# Crystals of four elements compared by mean nearest-neighbour distance, transverse speed of sound and density

We start from 6 crystals of four elements. For each of them the table gives the mean nearest-neighbour distance, transverse speed of sound and density, calculated at the PBEsol+D3(BJ)-ATM level with the unnamed code.

| crystal | structure | mean nearest-neighbour distance (Å) | transverse speed of sound (km/s) | density (g/cm³) |
|---|---|---|---|---|
| AlGaIn2S6 | P-6m2 | 2.4097 | 2.7 | 4.3 |
| Ga3InSbP3 | R3m | 2.4159 | 2.8 | 4.9 |
| Ga2In2SbP3 | Cmm2 | 2.4436 | 2.6 | 5.0 |
| GaIn3SbP3 | R3m | 2.4676 | 2.4 | 5.1 |
| AlGaIn2O6 | P-6m2 | 1.9545 | 3.6 | 6.3 |
| KLaHf2O6 | P4/mmm | 2.1925 | 3.5 | 7.8 |

Crystals with a larger mean nearest-neighbour distance mostly have a lower transverse speed of sound, although this is a tendency rather than a strict rule. A counterexample is found in Ga3InSbP3 and AlGaIn2S6: 2.4159 Å against 2.4097 Å in mean nearest-neighbour distance, so Ga3InSbP3 has the larger mean nearest-neighbour distance, but 2.8 km/s against 2.7 km/s in transverse speed of sound, so its transverse speed of sound is higher. No crystal in the table exceeds AlGaIn2O6 in transverse speed of sound (3.6 km/s), and none falls below GaIn3SbP3 (2.4 km/s). Split the table into the 3 crystals that contain antimony and the rest. The mean transverse speed of sound is 2.6 km/s in the first group and 3.3 km/s in the second.